**Computed maximum shift of a host atom and gap between filled and empty levels for a set of point defects in crystals that contain molybdenum**

The following values of maximum shift of a host atom and gap between filled and empty levels for 12 point defects in crystals that contain molybdenum are calculated, not measured. The calculations used PBE+D3(BJ) as implemented in VASP.

```
crystal	crystal structure	defect	max. shift of a host atom (Å)	gap between filled and empty levels (eV)
W3MoSe4S4	Cm	Se interstitial, cell of 25 atoms	1.784	0.30
WMoSe4	Pmma	W interstitial, cell of 25 atoms	1.052	0.00
WMoTe4	P-6m2	Te-on-W antisite, cell of 24 atoms	0.572	0.00
WMoS4	P-6m2	Cu interstitial, cell of 25 atoms	0.205	0.00
WMo3Se4S4	P3m1	Se-on-Mo antisite (next to 6 S), cell of 36 atoms	0.170	0.00
WMoTe2S2	P3m1	Te-on-S antisite (next to 3 Mo), cell of 24 atoms	0.091	0.38
W3MoSe2S6	Cm	S vacancy (site 5 of 6), cell of 35 atoms	0.091	0.48
W3MoSe3S5	Cm	S vacancy (site 3 of 5), cell of 23 atoms	0.073	0.58
MoSe2	P6_3/mmc	Se vacancy, cell of 23 atoms	0.056	0.23
W3MoS8	P-6m2	S vacancy (site 4 of 4), cell of 47 atoms	0.052	0.41
WMo3Se5S3	P3m1	S-on-Se antisite (site 5 of 5), cell of 36 atoms	0.035	0.44
WMoSe2S2	P3m1	Mo-on-W antisite, cell of 24 atoms	0.006	0.73
```

The gap between filled and empty levels and the maximum shift of a host atom tend to move in opposite directions across the table. The tendency does not hold for the Se interstitial in W3MoSe4S4 and the Se-on-Mo antisite in WMo3Se4S4. Although the Se interstitial in W3MoSe4S4 has a larger maximum shift of a host atom (1.784 Å, against 0.170 Å for the Se-on-Mo antisite in WMo3Se4S4), its gap between filled and empty levels of 0.30 eV is larger than the 0.00 eV of the Se-on-Mo antisite in WMo3Se4S4. The maximum shift of a host atom ranges from 0.006 Å for the Mo-on-W antisite in WMoSe2S2 to 1.784 Å for the Se interstitial in W3MoSe4S4.